Calculated values of the change in volume per atom, maximum atomic spin moment and distance to the site's neighbours are reported here for 9 point defects in crystals that contain magnesium. All calculations used PBE as implemented in Quantum ESPRESSO.

```
crystal    crystal structure                                              defect  change in volume (%)  max. spin moment of an atom (μB)  mean distance to neighbours (Å)
MgTiB2O6                 R-3                          In-doped, cell of 40 atoms                 2.367                               0.2                           2.1958
MgTiO3                   R-3                          Sb-doped, cell of 40 atoms                 2.034                               0.1                           2.0544
MgZn3O4                P-43m                                            16.7% Cu                −0.390                               0.6                           2.0082
MgZnO2                  P3m1   16.7% N, +2.4% biaxial strain in the (0001) plane                −0.388                               0.5                           2.0183
Mg2Zn3O5                 R3m                           N-doped, cell of 30 atoms                 0.091                               0.4                           1.9799
MgGeO3                  C2/c                                              25% Li                −0.050                               0.3                           2.1417
CaMgF4                  Cmmm                          Sb-doped, cell of 24 atoms                 6.154                               0.2                           2.4545
MgZn2CdO4                R3m  6.25% N, +0.75% biaxial strain in the (0001) plane                −0.114                               0.4                           1.9877
MgSe               rock salt                           P-doped, cell of 54 atoms                −0.273                               0.3                           2.6678
```

Maximum atomic spin moment and change in volume per atom broadly run against each other in this set, with a larger maximum atomic spin moment usually matched by a smaller change in volume per atom. The tendency does not hold for N-doped Mg2Zn3O5 and P-doped MgSe. Although N-doped Mg2Zn3O5 has a larger maximum atomic spin moment (0.4 μB, against 0.3 μB for P-doped MgSe), its change in volume per atom of 0.091 % is larger than the −0.273 % of P-doped MgSe. Of the crystals listed, 4 contain zinc. Their mean maximum atomic spin moment is 0.5 μB, while that of the others is 0.2 μB. The largest maximum atomic spin moment in the table belongs to MgZn3O4 with 16.7% Cu (0.6 μB). The smallest belongs to Sb-doped MgTiO3 (0.1 μB).